## Crystals that contain chromium: calculated formation energy and density

For 13 crystals that contain chromium, the formation energy and density were determined by calculation. The method was PBEsol and the code was VASP 6.6.1. The mean atomic mass is not a calculated quantity but follows directly from the chemical formula.

| crystal | structure | mean atomic mass (u) | formation energy (eV/atom) | density (g/cm³) |
|---|---|---|---|---|
| ZnCr3N | Pm-3m | 47 | -0.2463 | 7.29 |
| Cr3Ge | Cu3Au type | 57 | 0.1179 | 8.03 |
| VCrB2 | Cm | 31 | -0.7403 | 6.09 |
| CrWN2 | P6_3/mmc | 66 | -0.5946 | 12.06 |
| Zr2CrMo5N8 | P2/m | 52 | -0.8462 | 8.51 |
| Nb8Cr | I4/mmm | 88 | 0.0359 | 8.74 |
| CrWO6 | P4cc | 41 | -1.8433 | 5.57 |
| NbCrSi4N6 | P-3m1 | 28 | -0.4830 | 5.27 |
| VCr2O4 | spinel | 31 | -1.8693 | 4.99 |
| CrSi2 | I4/mmm | 36 | -0.4828 | 5.15 |
| Cr3Re | P4/mmm | 86 | 0.0370 | 11.72 |
| YCrGe3 | P6_3/mmc | 72 | -0.4120 | 6.84 |
| VCr2WN4 | P3m1 | 49 | -0.7964 | 9.50 |

On the whole, the data show a positive tendency, with a higher density mostly found alongside a higher mean atomic mass. One exception is YCrGe3 relative to VCr2WN4. The mean atomic mass is 72 u for YCrGe3 and 49 u for VCr2WN4, but the density of YCrGe3, 6.84 g/cm³, is lower than the 9.50 g/cm³ of VCr2WN4. That YCrGe3 is less dense than VCr2WN4 while having heavier atoms follows from the space they occupy: the volume per atom is 17.43 Å³ for YCrGe3 and 8.62 Å³ for VCr2WN4. The density is highest for CrWN2, at 12.06 g/cm³, and lowest for VCr2O4, at 4.99 g/cm³.